## Calculated formation energy, band gap, density of states near the Fermi level and volume per atom of crystals of space group P-3m1 that contain oxygen

Each row gives the calculated formation energy, band gap, density of states near the Fermi level and volume per atom for one of 6 crystals of space group P-3m1 that contain oxygen. The calculations used PBEsol, run in GPAW.

```
crystal    formation energy (eV/atom)  band gap (eV)  DOS within 0.2 eV of the Fermi level (states/eV per atom)  volume per atom (Å³)
Zr2NbO6                         -3.13          0.000                                                       0.70                 10.52
Hf2NbO6                         -3.13          0.000                                                       0.68                 10.50
ZnAu2SnO4                       -0.72          0.000                                                       0.61                 13.87
Cs2SiPbO4                       -1.09          0.000                                                       0.50                 16.89
Nb4BCO2                         -1.25          0.000                                                       0.34                 11.42
Cd3SeO2                         -0.74          0.000                                                       0.14                 15.69
```

The formation energy and the volume per atom broadly increase together across the table. The trend does not hold for ZnAu2SnO4 against Cs2SiPbO4. Although ZnAu2SnO4 has a higher formation energy, -0.72 eV/atom compared with -1.09 eV/atom, its volume per atom of 13.87 Å³ is smaller than the 16.89 Å³ of Cs2SiPbO4.